## Point defects in crystals that contain nitrogen and their calculated density of states near the Fermi level, distance to the site's neighbours and change in volume per atom

For 8 point defects in crystals that contain nitrogen the table gives density of states near the Fermi level, distance to the site's neighbours and change in volume per atom. The numbers were calculated with MS2, run in VASP 6.6.1.

| crystal | crystal structure | defect | DOS within 0.4 eV of the Fermi level (states/eV per atom) | mean distance to neighbours (Å) | change in volume (%) |
|---|---|---|---|---|---|
| MoN | P6_3/mmc | 25% O | 0.539 | 2.2854 | 1.4 |
| Ga2AsN | R3m | C-doped, cell of 28 atoms | 0.120 | 2.0423 | -0.7 |
| Zr2N | rutile | 25% Nb | 0.464 | 2.1761 | -4.4 |
| Zr2TiN3 | P-3m1 | 8.33% F | 0.392 | 2.3824 | 1.4 |
| TaWMoN3 | R3 | Bi-doped, cell of 24 atoms | 0.401 | 2.4066 | 4.8 |
| Hf5CN4 | Immm | 25% Cl | 0.389 | 3.0039 | 31.3 |
| TaNbCN | Pm | 25% O | 0.351 | 2.2729 | -0.6 |
| ZrNb5CN5 | P3m1 | 20% O | 0.270 | 2.3220 | 0.6 |

- On the whole, the crystals with a larger change in volume per atom are also the ones with a larger distance to the site's neighbours.
- The trend fails for MoN with 25% O and ZrNb5CN5 with 20% O. MoN with 25% O leads in change in volume per atom, 1.4 % to 0.6 %, and yet its distance to the site's neighbours of 2.2854 Å is smaller than the 2.3220 Å of ZrNb5CN5 with 20% O.
- The mean change in volume per atom is 10.4 % for the 3 crystals that contain carbon and 0.5 % for all the others.